Calculated values of minimum direct gaps are given for 13 crystals that contain nitrogen. The calculations used TPSS in VASP 6.6.1. Before the calculations, the structures were relaxed using r2SCAN. Mean atomic masses are taken from the formulae, not from the calculations.

```
crystal     structure  minimum direct gap (eV)  mean atomic mass (u)
H4BrN           P-43m                    4.582                  16.3
Y3Si6N11         P4bm                    3.147                  29.5
GeN2             Pa-3                    3.118                  33.5
HfZnGa2N4       I-42m                    2.580                  54.9
ZnGa2SiN4       I-42m                    2.537                  36.1
Hf2N2O         I4/mmm                    2.315                  80.2
Sc3Si2N3O4      I-4m2                    2.280                  24.8
Ge3N4          P6_3/m                    2.213                  39.1
ZnGa2GeN4       I-42m                    1.652                  41.7
NaTaN2           R-3m                    1.051                  58.0
TaCuN2           R-3m                    0.864                  68.1
Sc2GaInN4        Cmmm                    0.620                  41.3
TaAuN2           R-3m                    0.386                 101.5
```

The largest minimum direct gap belongs to H4BrN and the smallest minimum direct gap to TaAuN2. The minimum direct gap and the mean atomic mass broadly run in opposite directions: crystals with a larger minimum direct gap generally have a lower mean atomic mass. For Hf2N2O and Sc2GaInN4 the order is different: Hf2N2O has the larger minimum direct gap (2.315 eV versus 0.620 eV), while its mean atomic mass (80.2 u) is higher than that of Sc2GaInN4 (41.3 u). A similar minimum direct gap does not mean a similar mean atomic mass. For Hf2N2O and Sc3Si2N3O4 the minimum direct gap is 2.315 eV and 2.280 eV, but the mean atomic mass is 80.2 u and 24.8 u.